Each of the 16 point defects in crystals that contain phosphorus in the table has been treated with LDA in GPAW 26.7.0, and the substitution energy and distance to the site's neighbours given there are the results of these calculations.

```
crystal	crystal structure	defect	substitution energy (eV)	mean distance to neighbours (Å)
Al2AsP	P-4m2	Ge-doped, cell of 32 atoms	1.983	2.4212
Al4GaP5	I-4	Se-doped, cell of 30 atoms	0.494	2.4985
Al5AsP4	R3m	Se-doped, cell of 40 atoms	0.078	2.4974
Hf3Si3P8	Imm2	Zr-doped, cell of 28 atoms	-0.053	2.5995
GaP	I-4m2	Se-doped, +2.4% biaxial strain in the (001) plane, cell of 32 atoms	0.454	2.5363
AlIn2AsP2	P3m1	Si-doped, cell of 24 atoms	1.294	2.5150
Ta2Nb2AsP3	C2	W-doped, cell of 32 atoms	1.060	2.5019
Ga5BP6	P3m1	S-doped, cell of 36 atoms	0.177	2.3922
Y4P2S3	P-6m2	F-doped, cell of 27 atoms	-2.737	2.3951
Al4AsP3	Amm2	Te-doped, −1.2% biaxial strain in the (001) plane, cell of 32 atoms	1.085	2.6227
ZnSnP2	I-42d	Au-doped, cell of 32 atoms	0.984	2.3872
AlInAsP	R3m	Ge-doped, cell of 28 atoms	1.734	2.4738
NbP	I4_1md	Hf-doped, cell of 36 atoms	-0.146	2.5480
Mg2SnPCl3	P4/mmm	S-doped, cell of 28 atoms	-0.502	2.7342
Al3As2P	Imm2	Te-doped, cell of 30 atoms	1.331	2.6643
AlB3As2P2	R3m	Se-doped, cell of 32 atoms	1.185	2.1578
```

No crystal in the table exceeds Ge-doped Al2AsP in substitution energy (1.983 eV), and none falls below F-doped Y4P2S3 (-2.737 eV). No clear relation between substitution energy and distance to the site's neighbours emerges from this table.

All defects considered here are neutral. Their energies are given for atoms exchanged with the pure elements.